Calculated distance to the site's neighbours, substitution energy and change in volume per atom for sulfur-doped crystals that contain oxygen

For 11 sulfur-doped crystals that contain oxygen we calculated the distance to the site's neighbours, substitution energy and change in volume per atom with PBEsol, using the unnamed code, and the results are collected in the table below.

| crystal | crystal structure | defect | mean distance to neighbours (Å) | substitution energy (eV) | change in volume (%) |
|---|---|---|---|---|---|
| CaNi4O8 | R-3m | S-doped, cell of 26 atoms | 2.195 | 1.1 | 1.07 |
| ZrSiO4 | I4_1/a | S-doped, cell of 24 atoms | 2.162 | 5.2 | 4.88 |
| Sr3Ti2O7 | I4/mmm | S-doped, cell of 48 atoms | 2.321 | 4.0 | 2.57 |
| La3SnO3 | C2/m | S-doped, cell of 28 atoms | 2.790 | 2.5 | 2.51 |
| ZrO2 | Pca2_1 | S-doped, cell of 24 atoms | 2.431 | 4.6 | 3.20 |
| NbGaO4 | C2/m | S-doped, cell of 36 atoms | 2.256 | 4.0 | 3.05 |
| GaCuO2 | Pna2_1 | S-doped, cell of 32 atoms | 2.190 | 1.6 | 3.23 |
| BaScIO2 | Cmcm | S-doped, cell of 30 atoms | 3.931 | 2.6 | −1.37 |
| Ti2O | CdI2 type | S-doped, cell of 27 atoms | 2.248 | 3.8 | 3.72 |
| SiO2 | P1 | S-doped, cell of 60 atoms | 2.110 | 3.7 | 1.30 |
| PbO2 | Pbcn | S-doped, cell of 24 atoms | 2.519 | 2.3 | 4.78 |

S-doped BaScIO2 stands out with the largest distance to the site's neighbours, 3.931 Å, whereas the smallest value, 2.110 Å, is found for S-doped SiO2. Within this table, the distance to the site's neighbours and the change in volume per atom show no clear relation to each other. S-doped CaNi4O8 and S-doped ZrSiO4 have nearly the same distance to the site's neighbours (2.195 Å and 2.162 Å), yet their change in volume per atom differs clearly, 1.07 % against 4.88 %.

The defects here carry no charge, and their energies assume exchange of atoms with the pure elements.